**Minimum direct gaps for crystals of two elements**

Quantum ESPRESSO 7.5 was used with rSCAN to calculate the minimum direct gaps of the 9 crystals of two elements tabulated below. The crystal structures had been relaxed beforehand with HSE06, not with the method used for these calculations. Mean atomic mass depends only on the formula, so it is listed as given rather than computed.

| crystal | minimum direct gap (eV) | mean atomic mass (u) |
|---|---|---|
| HfO2 (P4_2/nmc) | 4.909 | 70.16 |
| SrO (rock salt) | 3.898 | 51.81 |
| SiC (P6_3mc) | 3.804 | 20.05 |
| SrO (zinc blende) | 3.599 | 51.81 |
| SrO (CsCl type) | 3.381 | 51.81 |
| CdS (wurtzite) | 1.426 | 72.23 |
| ZnO (wurtzite) | 1.252 | 40.69 |
| YN (rock salt) | 0.959 | 51.46 |
| RuSi (P2_13) | 0.416 | 64.58 |

Across the set, minimum direct gap ranges from 0.416 eV for RuSi to 4.909 eV for HfO2. Sorting by mean atomic mass does not bring the values of minimum direct gap into any recognisable order.